Computed surface energy and work function across films with (101) faces

The table below lists the surface energy and work function of 9 films with (101) faces, all calculated with LDA in VASP.

\begin{tabular}{lrrrr}
\hline
crystal & crystal structure & film & surface energy (J/m²) & work function (eV) \\
\hline
Na2Au(101) & I4/mcm & 4.3 Å & 0.5 & 3.07 \\
Hf2Si(101) & I4/mcm & 4.0 Å & 2.4 & 3.89 \\
Mg2Ni(101) & I4/mcm & 7.9 Å & 1.2 & 3.93 \\
Ta2Si(101) & I4/mcm & 5.8 Å & 2.9 & 4.18 \\
Ta2Ni(101) & I4/mcm & 5.6 Å & 3.1 & 4.45 \\
YTi2Ga4(101) & I4/mmm & 12.5 Å & 1.6 & 4.67 \\
Fe2B(101) & I4/mcm & 7.9 Å & 3.5 & 4.81 \\
NiCu(101) & P4/mmm & 6.0 Å & 2.1 & 5.42 \\
CuO(101) & P4\_2/mmc & 7.5 Å & 0.9 & 5.68 \\
\hline
\end{tabular}

As for the work function, the two ends of the range are marked by CuO(101) with 5.68 eV and by Na2Au(101) with 3.07 eV. If you compare the work function with the surface energy, you will not find a consistent pattern in this table.